We used the unnamed code with PBEsol to calculate the density and density of states near the Fermi level of 19 crystals that contain antimony, and the table summarizes what came out.

```
crystal,structure,density (g/cm³),DOS within 0.2 eV of the Fermi level (states/eV per atom)
GaAu6Sb,Pmm2,15.86,0.32
CuAuSb,Pmm2,11.56,0.37
AuBi2Sb2,Aea2,10.38,0.43
GaAg6Sb,Pmm2,9.92,0.28
Ni4Sn2BiSb,I4/mmm,9.32,0.65
Au2SiSbP,Amm2,9.00,0.39
Au2SnSbP,Amm2,8.88,0.32
La2AgAuSb4,P-4m2,8.75,0.28
Ca2AgAuSb4,P-4m2,7.52,0.47
SrCu2Sb2,P4/nmm,7.00,0.31
Hg2Ge2Sb3P,C2,6.86,0.05
V2SbTeS,P2_1/m,6.75,0.57
CdSnSbI,Pmmn,6.70,0.38
AlIn2Sb3,P-3m1,6.62,0.58
MgNiSb,half-Heusler,6.27,0.47
In2BSb3,Imm2,5.98,0.08
VSbO4,Cmmm,5.93,0.52
Al4Sb2PN,R3m,3.79,0.19
Mg6AgSb,Amm2,3.63,0.37
```

At one end of the range sits Ni4Sn2BiSb, whose density of states near the Fermi level is 0.65 states/eV per atom, and at the other end sits Hg2Ge2Sb3P, with 0.05 states/eV per atom. We see no clear connection between the density and the density of states near the Fermi level among these crystals.